### Computed volume per atom and Young's modulus for crystals of space group R3m

The table below lists the volume per atom and Young's modulus of 8 crystals of space group R3m, all of which were calculated with PET-OMat-S in UPET.

```
crystal       volume per atom (Å³)  Young's modulus (GPa)
B12AsP                        9.04                  378.6
AlInCdO4                     12.70                  118.2
ZnAl4As4Se                   23.58                   94.3
Al2In5Sb2P5                  27.34                   71.3
Al2Ga3Bi2Sb3                 31.52                   62.5
GaInBiAs                     31.55                   57.2
Zn5Cd2Te6S                   30.02                   45.7
Rb4MoSe3S                    37.45                   16.4
```

The calculated Young's modulus reaches its largest value for B12AsP, namely 378.6 GPa, and its smallest for Rb4MoSe3S, namely 16.4 GPa. The volume per atom and the Young's modulus broadly move in opposite directions, so that crystals whose volume per atom is larger usually have a lower Young's modulus. An exception to the trend appears when Al2Ga3Bi2Sb3 is compared with Zn5Cd2Te6S. The volume per atom of Al2Ga3Bi2Sb3, 31.52 Å³, is larger than that of Zn5Cd2Te6S, 30.02 Å³, and still its Young's modulus is higher, 62.5 GPa against 45.7 GPa. The 3 crystals that contain arsenic have a mean Young's modulus of 176.7 GPa, while the remaining crystals average 62.8 GPa.